Calculated minimum direct gap and ionisation energy for films with (11-20) faces

Calculated minimum direct gap and ionisation energy for 9 films with (11-20) faces. Method PBEsol, program CP2K 2026.2. Geometry from a prior relaxation with LDA.

```
crystal            crystal structure   film  minimum direct gap (eV)  ionisation energy (eV)
Sr2CaF6(11-20)                 P-3m1  5.9 Å                      5.6                   6.259
LiNbO3(11-20)                    R3c  7.6 Å                      2.7                   7.304
AlGa4P5(11-20)                   R3m  7.6 Å                      1.5                   5.494
InGaZnO4(11-20)                  R3m  4.9 Å                      1.2                   5.762
Al2Ga2As3P(11-20)                R3m  9.8 Å                      1.2                   5.088
YScAlN3(11-20)                  P3m1  7.9 Å                      0.9                   3.166
InBP2(11-20)                     R3m  7.2 Å                      0.7                   5.050
Pb3TeSeS(11-20)                 P3m1  6.4 Å                      0.7                   4.338
Al3GaAsP3(11-20)                 R3m  5.8 Å                      0.3                   5.457
```

Of all entries, LiNbO3(11-20) has the highest ionisation energy and YScAlN3(11-20) the lowest (7.304 eV and 3.166 eV). In most rows a higher ionisation energy goes with a larger minimum direct gap. Exception: Al3GaAsP3(11-20) has the higher ionisation energy (5.457 eV vs 3.166 eV for YScAlN3(11-20)), but its minimum direct gap is smaller (0.3 eV vs 0.9 eV).